### Calculated refractive index and lattice parameter a of crystals of space group F-43m that contain oxygen

For 18 crystals of space group F-43m that contain oxygen, the table gives refractive index and lattice parameter a as calculated with PBEsol in VASP 6.6.1.

\begin{tabular}{lrr}
\hline
crystal & long-wavelength refractive index & a (Å) \\
\hline
SiGe6O8 & 2.165 & 9.831 \\
HfSnO4 & 1.512 & 8.898 \\
MgAl4PbO8 & 2.013 & 8.438 \\
Mg4HfSiO8 & 1.828 & 8.370 \\
KBaNbPbO6 & 2.392 & 8.274 \\
MgAl4CdO8 & 1.844 & 8.261 \\
Mg4TiSiO8 & 1.856 & 8.236 \\
SrZrSnPbO6 & 2.332 & 8.204 \\
TiGeO4 & 1.626 & 8.160 \\
BaNaZrNbO6 & 2.293 & 8.145 \\
KBaHfNbO6 & 2.281 & 8.143 \\
BaLaPbPO6 & 2.401 & 8.136 \\
SnSiO4 & 1.495 & 8.132 \\
BaCaScTaO6 & 2.217 & 8.103 \\
KCaZrTaO6 & 2.216 & 8.099 \\
BaSrHfTiO6 & 2.323 & 8.063 \\
LiLaHfTiO6 & 2.361 & 7.904 \\
BeMoO4 & 1.612 & 7.794 \\
\hline
\end{tabular}

Comparing the refractive index with the lattice parameter a row by row gives no clear pattern. Taking the 4 crystals that contain silicon as one group, their mean lattice parameter a is 8.642 Å, against 8.187 Å for the rest.